Comparing elastic constant C13 and maximum zone-centre phonon frequency without LO shift in crystals of space group P3m1

The table below collects the elastic constant C13 and maximum zone-centre phonon frequency without LO shift for 14 crystals of space group P3m1, computed with PET-OMAD-S in UPET. The mean atomic mass column isn't a calculated result, since it simply follows from the formula.

| crystal | C13 (GPa) | max. phonon at Γ, no LO shift (cm⁻¹) | mean atomic mass (u) |
|---|---|---|---|
| CdSnPbSe3 | 43.1 | 167 | 113 |
| Ag9Au5 | 97.3 | 170 | 140 |
| CuAgPdBi | 96.7 | 191 | 122 |
| LaYS3 | 50.1 | 276 | 65 |
| ZnCd2S3 | 44.6 | 323 | 64 |
| AlCuAg | 66.3 | 344 | 66 |
| GaInSbN | 38.4 | 523 | 80 |
| YGaBiN3 | 81.1 | 569 | 68 |
| Zn3Be2Hg3S8 | 47.8 | 613 | 67 |
| Nb2VCN2 | 220.7 | 664 | 46 |
| TaNb5CN5 | 233.1 | 672 | 61 |
| Ta2NbMoC2 | 151.5 | 676 | 96 |
| Ga2BP3 | 50.7 | 710 | 41 |
| Zr2Si4Ge3C3 | 97.4 | 712 | 46 |

If we look down the maximum zone-centre phonon frequency without LO shift column, Zr2Si4Ge3C3 has the highest maximum zone-centre phonon frequency without LO shift, 712 cm⁻¹, while CdSnPbSe3 has the lowest maximum zone-centre phonon frequency without LO shift, 167 cm⁻¹. As a rough rule in this table, a higher maximum zone-centre phonon frequency without LO shift goes along with a lower mean atomic mass, with some exceptions. Not every pair fits. With 676 cm⁻¹, Ta2NbMoC2 has a higher maximum zone-centre phonon frequency without LO shift than ZnCd2S3 (323 cm⁻¹), and still its mean atomic mass of 96 u is higher than that of ZnCd2S3, 64 u. Here's one grouping: 3 crystals that contain silver, with a mean maximum zone-centre phonon frequency without LO shift of 235 cm⁻¹, and the others, with a mean of 537 cm⁻¹. Similar maximum zone-centre phonon frequency without LO shift doesn't mean similar mean atomic mass, as Nb2VCN2 (664 cm⁻¹) and Ta2NbMoC2 (676 cm⁻¹) show with a mean atomic mass of 46 u and 96 u respectively.